### Data set of densities of states near the Fermi level for crystals of space group P4/mmm that contain carbon

Here you will find calculated values of the densities of states near the Fermi level for 9 crystals of space group P4/mmm that contain carbon. The calculations were done with WC in FLEUR. Before these calculations, all structures were relaxed with a different method, PBEsol. The mean atomic mass depends only on the formula and is listed for reference, not as a calculated result.

```
crystal    DOS within 0.2 eV of the Fermi level (states/eV per atom)  mean atomic mass (u)
SrFeCO2                                                         0.36                  37.5
HfNbC2                                                          0.30                  73.9
Mn6ZnSnC2                                                       0.77                  53.8
TiVC2                                                           0.42                  30.7
ZrHfC2                                                          0.14                  73.4
TiTaCN                                                          0.34                  63.7
Mn6ZnInC2                                                       0.95                  53.4
TiTaC2                                                          0.29                  63.2
ZrNbCN                                                          0.36                  52.5
```

In most cases, a crystal whose mean atomic mass is higher has a density of states near the Fermi level that is lower, although there are exceptions. Mn6ZnSnC2 and SrFeCO2 go against this tendency. The mean atomic mass of Mn6ZnSnC2 (53.8 u) is higher than that of SrFeCO2 (37.5 u), yet its density of states near the Fermi level (0.77 states/eV per atom) is higher than the density of states near the Fermi level of SrFeCO2 (0.36 states/eV per atom).

Some of these crystals exist only on paper, and calculations of this kind do not show which of them can be made.